Computed volume per atom and density across crystals of space group P-3m1

For 9 crystals of space group P-3m1 we calculated the volume per atom and density with PBE in VASP, and the results are in the table below. The mean atomic mass is simply derived from the formula, so it does not depend on the calculations. With PBE, expect volumes a little above the measured ones and densities a little below.

| crystal | volume per atom (Å³) | mean atomic mass (u) | density (g/cm³) |
|---|---|---|---|
| ZrH5 | 11.57 | 16.04 | 2.3 |
| Be2SeO2 | 14.58 | 25.80 | 2.9 |
| Mg2Zn3O | 14.71 | 43.46 | 4.9 |
| Al2Ru3 | 14.98 | 71.43 | 7.9 |
| Sc2GaBiO2 | 18.72 | 66.77 | 5.9 |
| Sb3O2 | 19.88 | 79.46 | 6.6 |
| In2Au3 | 22.02 | 164.11 | 12.4 |
| SiTe | 37.72 | 77.84 | 3.4 |
| Rb | 91.97 | 85.47 | 1.5 |

On the whole, the mean atomic mass and the volume per atom go up together: a higher mean atomic mass tends to come with a larger volume per atom. Al2Ru3 and Sc2GaBiO2 do not follow this. The mean atomic mass of Al2Ru3 is higher (71.43 u versus 66.77 u), but its volume per atom of 14.98 Å³ is smaller than the 18.72 Å³ of Sc2GaBiO2. Rb comes out with the largest volume per atom, at 91.97 Å³, while ZrH5 has the smallest volume per atom, at 11.57 Å³.